**Calculated maximum zone-centre phonon frequency without LO shift and elastic constant C12 of crystals that contain magnesium**

The table lists the maximum zone-centre phonon frequency without LO shift and elastic constant C12 of 9 crystals that contain magnesium, calculated with PBEsol in the unnamed plane-wave code.

```
crystal     structure  max. phonon at Γ, no LO shift (cm⁻¹)  C12 (GPa)
MgSn2As2         R-3m                                 201.6      38.95
Mg2ZnCdSe4      I-42m                                 289.1      46.16
MgTi        CsCl type                                 299.1      69.58
MgCd2HgS4       I-42m                                 342.4      53.31
Mg2GaAgS4       I-42m                                 352.5      58.17
Mg4As2Te        P-6m2                                 415.1      42.49
Mg2AlAgS4       I-42m                                 429.5      58.11
MgNiO3            R-3                                 669.0     136.46
MgTiO3            R3c                                 782.1     128.36
```

The maximum zone-centre phonon frequency without LO shift ranges from 201.6 cm⁻¹ for MgSn2As2 to 782.1 cm⁻¹ for MgTiO3. Where the elastic constant C12 is higher, the maximum zone-centre phonon frequency without LO shift is usually higher too. MgTi has a higher elastic constant C12 than Mg4As2Te, 69.58 GPa against 42.49 GPa, but a lower maximum zone-centre phonon frequency without LO shift, 299.1 cm⁻¹ against 415.1 cm⁻¹. This runs against the trend.